# Table of maximum atomic spin moment and Fermi velocity for crystals that contain cobalt

Using TPSS as implemented in VASP 6.6.1, the maximum atomic spin moment and Fermi velocity were computed for 13 crystals that contain cobalt. The table summarizes these values. Structural relaxation was done separately, with PBEsol, before the properties were calculated.

```
crystal   structure  max. spin moment of an atom (μB)  mean Fermi velocity (×10⁵ m/s)
CoHgO2          R3m                             0.957                           2.179
CoRu3          Immm                             0.994                           2.816
InCo2Ni      I4/mmm                             1.410                           2.558
CoCu2     CdI2 type                             1.526                           4.572
CoNi2Pd       P-6m2                             1.804                           2.840
CoNi2Pd        Pmm2                             1.837                           2.239
Mn2FeCo      P4/mmm                             2.437                           2.900
FeCo           R-3m                             2.446                           3.115
Fe2CoNi        Pmmm                             2.547                           3.163
Fe2CoPt        Cmmm                             2.677                           3.121
Fe2CoPt        Pmmm                             2.694                           3.093
FeCoNiPt       Pmmm                             2.893                           4.298
FeCoNiPd       Pmmm                             2.894                           4.437
```

The Fermi velocity ranges from 2.179 ×10⁵ m/s for CoHgO2 to 4.572 ×10⁵ m/s for CoCu2. As a rule, though not without exceptions, the crystals whose maximum atomic spin moment is larger are also those whose Fermi velocity is higher. A case that does not fit is that of Fe2CoPt (Pmmm) and CoCu2. The maximum atomic spin moment is 2.694 μB for Fe2CoPt (Pmmm) and 1.526 μB for CoCu2, and the Fermi velocity is 3.093 ×10⁵ m/s and 4.572 ×10⁵ m/s, so the crystal with the larger maximum atomic spin moment here has the lower Fermi velocity.